**Table of calculated band gap and ionisation energy: films that contain lead**

The table below lists the band gap and ionisation energy of 7 films that contain lead. All values were calculated with rev-vdW-DF2 in VASP. The structures used here come from an earlier relaxation with PBEsol.

```
crystal         crystal structure    film  band gap (eV)  ionisation energy (eV)
MgPbO3(11-20)                 R3c  10.8 Å           0.85                    7.17
PbTe(001)               rock salt  19.3 Å           0.94                    4.76
SnPbSeS(11-20)                R3m   4.2 Å           1.27                    4.86
WPbO4(001)                 I4_1/a   6.0 Å           3.48                    7.43
Pb2TeS(110)                P4/mmm   9.4 Å           0.16                    4.42
Pb2SeS(11-20)                R-3m   8.5 Å           1.11                    4.81
Ge2SnPb(100)               Pmn2_1   4.4 Å           0.22                    4.55
```

The largest band gap in the table belongs to WPbO4(001) (3.48 eV), and the smallest belongs to Pb2TeS(110) (0.16 eV). The ionisation energy and the band gap mostly move in the same direction. A crystal with a higher ionisation energy usually also has a larger band gap. Compare MgPbO3(11-20) and Pb2SeS(11-20): the ionisation energy is higher for MgPbO3(11-20) (7.17 eV as opposed to 4.81 eV), yet the band gap of MgPbO3(11-20) is smaller, at 0.85 eV against 1.11 eV.